Debye temperature and formation energy of crystals that contain sulfur

For 15 crystals that contain sulfur, the Debye temperature and formation energy listed here come from calculations with PBE, carried out in the unnamed plane-wave code.

| crystal | elastic Debye temperature (K) | formation energy (eV/atom) |
|---|---|---|
| CuAg3SO (R3m) | 82.27 | -0.1453 |
| GaIn3S6 (R3) | 266.22 | -0.5158 |
| K3SI (R3) | 147.00 | -1.2248 |
| KYS2 (R-3m) | 335.87 | -1.9202 |
| Ga4Te5S (P1) | 177.89 | -0.3538 |
| Zn2Cr3AlS8 (R-3m) | 431.35 | -0.8422 |
| CdHg3SeS3 (Amm2) | 168.58 | -0.2777 |
| SnS2 (Fd-3m) | 278.19 | -0.3790 |
| Zr2As3PS12 (Pm) | 186.57 | -0.5170 |
| Sn2SeS3 (R-3m) | 255.09 | -0.3651 |
| CdPbS2 (R-3m) | 218.38 | -0.5299 |
| Tl3AsSeS2 (Cm) | 85.26 | -0.3185 |
| ZnHg2S3 (Imm2) | 204.71 | -0.3605 |
| ZrSO (P2_13) | 435.61 | -2.5129 |
| ZnCd3Se3S (R3m) | 208.01 | -0.6489 |

Broadly speaking, a higher formation energy goes hand in hand with a lower Debye temperature in this table. Sn2SeS3 and K3SI go against the tendency: Sn2SeS3 has the higher formation energy of the two (-0.3651 eV/atom against -1.2248 eV/atom), while its Debye temperature is higher (255.09 K against 147.00 K). The formation energy spans a range from -2.5129 eV/atom for ZrSO up to -0.1453 eV/atom for CuAg3SO.

Calculations like these do not establish that every crystal listed can be made, and some exist only as theoretical proposals.